Crystals that contain molybdenum: Debye temperature and density

I calculated the Debye temperature and density of 7 crystals that contain molybdenum with HSE06. The program used was the unnamed code. The results are collected in the table.

| crystal | structure | elastic Debye temperature (K) | density (g/cm³) |
|---|---|---|---|
| Al10WMo | P312 | 617.40 | 5.02 |
| CrMoP2 | P-3m1 | 705.81 | 6.70 |
| NbMoSi | P-62m | 542.90 | 7.92 |
| InMo3 | P4/mmm | 387.92 | 9.91 |
| Mo3Ge | Pm-3n | 501.76 | 10.11 |
| CoMo2 | I4/mcm | 486.65 | 10.20 |
| Al2W3Mo3 | R32 | 463.07 | 12.30 |

CrMoP2 has a Debye temperature of 705.81 K. This is the highest Debye temperature in the table. InMo3 has the lowest Debye temperature, at 387.92 K. In most cases, a higher Debye temperature goes with a lower density. One exception can be seen when CoMo2 is compared with InMo3. CoMo2 has the higher Debye temperature, 486.65 K against 387.92 K. But its density is higher, 10.20 g/cm³ against 9.91 g/cm³.